Below are 10 rhenium-doped crystals with their maximum gap near the Fermi level and change in volume per atom, all computed at the PBEsol level using the unnamed plane-wave code.

<table>
<tr><th>crystal</th><th>crystal structure</th><th>defect</th><th>max. gap near the Fermi level (eV)</th><th>change in volume (%)</th></tr>
<tr><td>ZrO2</td><td>P4_2/nmc</td><td>Re-doped, cell of 48 atoms</td><td>2.356</td><td>-1.1</td></tr>
<tr><td>CdS</td><td>zinc blende</td><td>Re-doped, cell of 32 atoms</td><td>1.261</td><td>-0.7</td></tr>
<tr><td>NiO</td><td>R-3m</td><td>Re-doped, cell of 28 atoms</td><td>0.386</td><td>3.0</td></tr>
<tr><td>LaYNb2O8</td><td>C2</td><td>Re-doped, cell of 24 atoms</td><td>2.189</td><td>-0.6</td></tr>
<tr><td>HfSiO4</td><td>I4_1/amd</td><td>Re-doped, cell of 48 atoms</td><td>2.329</td><td>-0.5</td></tr>
<tr><td>GaP</td><td>zinc blende</td><td>Re-doped, cell of 32 atoms</td><td>0.635</td><td>-0.3</td></tr>
<tr><td>ZnS</td><td>P6_3mc</td><td>Re-doped, cell of 32 atoms</td><td>1.158</td><td>0.0</td></tr>
<tr><td>LiNbO3</td><td>R3c</td><td>Re-doped, cell of 40 atoms</td><td>2.066</td><td>-0.7</td></tr>
<tr><td>AlAs</td><td>zinc blende</td><td>Re-doped, cell of 54 atoms</td><td>0.582</td><td>0.0</td></tr>
<tr><td>PbTiO3</td><td>P4mm</td><td>Re-doped, cell of 40 atoms</td><td>0.664</td><td>1.6</td></tr>
</table>

In this set, the change in volume per atom is largest for Re-doped NiO (3.0 %) and smallest for Re-doped ZrO2 (-1.1 %). As the maximum gap near the Fermi level rises, the change in volume per atom mostly drops, though not in every case. Re-doped HfSiO4 runs against this trend: its maximum gap near the Fermi level is larger than that of Re-doped CdS (2.329 eV against 1.261 eV), yet its change in volume per atom, at -0.5 %, is larger than the -0.7 % of Re-doped CdS.